Crystals of three elements: density of states near the Fermi level and net spin moment per atom

For each of 12 crystals of three elements, the table gives the density of states near the Fermi level and net spin moment per atom as calculated with PW91 in FLEUR. The geometries were taken from an earlier relaxation with PBE.

```
crystal   structure  DOS within 0.2 eV of the Fermi level (states/eV per atom)  net moment per atom (μB)
CoCuAu         P3m1                                                       0.87                       0.0
FePtB2         Amm2                                                       0.39                       0.3
InCoNi     P6_3/mmc                                                       1.25                       0.3
Zn4FeCu      P6/mmm                                                       0.53                       0.4
ZrFeP         P-62m                                                       0.51                       0.4
AlCo4Ge       P-6m2                                                       1.61                       0.5
Al3FeCo4      Im-3m                                                       0.38                       0.6
Al3FeCo4     P4/mmm                                                       0.39                       0.7
MnFe3B4          Pm                                                       0.61                       0.7
Co2CuAg        P3m1                                                       0.58                       0.8
FeNi2Ir        Pmm2                                                       1.18                       1.0
FeCoNi2        Cmmm                                                       0.78                       1.4
```

Of the crystals listed, FeCoNi2 has the largest net spin moment per atom (1.4 μB) and CoCuAu the smallest net spin moment per atom (0.0 μB). Judged from this table, net spin moment per atom and density of states near the Fermi level are not related in any obvious manner. For the 3 crystals that contain nickel, the net spin moment per atom averages 0.9 μB. The remaining entries average 0.5 μB.